Band gap, effective electron mass and effective hole mass across crystals of space group P1 that contain sulfur

For 10 crystals of space group P1 that contain sulfur, I give the band gap, effective electron mass and effective hole mass below. These are calculated values, obtained with PBEsol as implemented in GPAW. I took the mean atomic mass from the formula, not from the calculations.

| crystal | band gap (eV) | electron mass (mₑ) | hole mass (mₑ) | mean atomic mass (u) |
|---|---|---|---|---|
| Si2SnS3O3 | 1.86 | 0.5 | 1.9 | 35.5 |
| Na10In2Se3S5 | 1.76 | 0.2 | 0.6 | 42.8 |
| GeSeS | 1.72 | 0.7 | 0.5 | 61.2 |
| BeAg2SiS4 | 1.59 | 0.3 | 1.3 | 47.6 |
| MgZnCd2TeS3 | 1.33 | 0.1 | 0.3 | 67.3 |
| AlGa3TeSeS2 | 1.28 | 0.4 | 0.7 | 63.4 |
| Sn4Se5S3 | 1.21 | 0.2 | 0.4 | 80.5 |
| MgZnCd2Te3S | 1.07 | 0.1 | 0.2 | 91.2 |
| Zn4Te2SeS | 0.93 | 0.1 | 0.2 | 78.5 |
| Cu4SiGeS6 | 0.48 | 0.1 | 0.4 | 45.6 |

I see a tendency for a larger effective electron mass to go with a larger band gap. It is not without exceptions. Compare AlGa3TeSeS2 with Na10In2Se3S5: AlGa3TeSeS2 has the larger effective electron mass (0.4 mₑ versus 0.2 mₑ), but a band gap (1.28 eV) that is smaller than that of Na10In2Se3S5 (1.76 eV). For band gap, the range runs from 0.48 eV for Cu4SiGeS6 up to 1.86 eV for Si2SnS3O3.